# A table of layer spacing, minimum direct gap and interlayer binding energy for sheets that contain germanium

The table below collects the layer spacing, minimum direct gap and interlayer binding energy of 6 sheets that contain germanium, all of them calculated with rev-vdW-DF2 in VASP.

```
crystal                               form  layer spacing (Å)  minimum direct gap (eV)  binding energy of the two layers (J/m²)
GeBi2Te4     parallel, Te over a deeper Te              14.05                      0.6                                   0.3350
Ge2BiSbSe5         turned 180°, Se over Sb              16.32                      0.4                                   0.3125
Ge2Sb2S5    turned 180°, S over a deeper S              15.53                      0.5                                   0.3041
GeC              parallel, C over a hollow               3.54                      1.6                                   0.3030
GeIBr                turned 180°, I over I               6.61                      2.2                                   0.2084
GeSe                  parallel, Ge over Se               5.34                      1.8                                   0.1573
```

The interlayer binding energy broadly moves against the minimum direct gap, so that crystals whose minimum direct gap is larger tend to have an interlayer binding energy that is lower. A departure from this tendency is seen for GeBi2Te4 and Ge2BiSbSe5. Of the two, GeBi2Te4 has the larger minimum direct gap, 0.6 eV compared with 0.4 eV, whereas its interlayer binding energy, 0.3350 J/m², is higher than the 0.3125 J/m² of Ge2BiSbSe5. Among these crystals the minimum direct gap is largest for GeIBr, at 2.2 eV, and smallest for Ge2BiSbSe5, at 0.4 eV.